Using PBE in SIESTA, the Young's modulus and elastic constant C12 were calculated for 11 crystals that contain calcium, and these values make up the table below.

\begin{tabular}{lrrr}
\hline
crystal & structure & Young's modulus (GPa) & C12 (GPa) \\
\hline
CaTiO3 & cubic perovskite & 266 & 99.03 \\
CaAuAs & P6\_3/mmc & 77 & 82.62 \\
SrCaAsBr & P4/mmm & 57 & 30.87 \\
CaO & rock salt & 190 & 57.72 \\
CaPd5 & P6/mmm & 132 & 80.52 \\
CaLa & CsCl type & 39 & 22.34 \\
Ca4Li2CdHg & R-3m & 39 & 20.54 \\
Ca4Li2ZnCd & R-3m & 39 & 17.96 \\
SrCa & CsCl type & 21 & 14.84 \\
CaRuO3 & cubic perovskite & 188 & 94.73 \\
CaSc2CO2 & I4/mmm & 120 & 122.59 \\
\hline
\end{tabular}

There is a tendency in the table for a higher Young's modulus to go together with a higher elastic constant C12, even if not every crystal fits it. CaO does not follow this trend, however: its Young's modulus is higher than that of CaSc2CO2 (190 GPa against 120 GPa), yet its elastic constant C12, 57.72 GPa, is lower than the 122.59 GPa of CaSc2CO2. The two ends of the range of Young's modulus are CaTiO3, with the highest Young's modulus of 266 GPa, and SrCa, with the lowest Young's modulus of 21 GPa.